Table: volume per atom, refractive index and density of crystals that contain oxygen

This table gives calculated values of the volume per atom, refractive index and density for 9 crystals that contain oxygen. All calculations were carried out with PBEsol in VASP.

| crystal | volume per atom (Å³) | long-wavelength refractive index | density (g/cm³) |
|---|---|---|---|
| Hf3SiO8 (P-4m2) | 10.36 | 2.276 | 9.233 |
| SiGeSn2O8 (Pm) | 10.37 | 2.082 | 6.218 |
| Al2CO (I-42d) | 11.22 | 2.391 | 3.032 |
| Sr2TaAlO6 (I4/m) | 11.76 | 2.099 | 6.764 |
| MgZnO2 (Pc) | 11.85 | 1.930 | 4.262 |
| CuCNO (P6_3mc) | 11.91 | 2.066 | 3.679 |
| BaSr2ZrTi2O9 (P-3m1) | 12.77 | 2.402 | 5.580 |
| Ca2SeO (P4/mmm) | 20.25 | 2.284 | 3.591 |
| ScPO4 (I-4) | 21.67 | 1.514 | 1.787 |

- The highest density here is that of Hf3SiO8, 9.233 g/cm³, and the lowest is found for ScPO4, 1.787 g/cm³.
- On the whole, the volume per atom is smaller where the density is higher.
- BaSr2ZrTi2O9 and Al2CO go against this tendency. The density is higher for BaSr2ZrTi2O9 (5.580 g/cm³) than for Al2CO (3.032 g/cm³), whereas the volume per atom of BaSr2ZrTi2O9, 12.77 Å³, is larger than that of Al2CO, 11.22 Å³.
- BaSr2ZrTi2O9 is denser than Al2CO even though its atoms take up more room. The reason is its higher mean atomic mass, 42.9 u against 20.5 u, since density is simply mean atomic mass divided by volume per atom.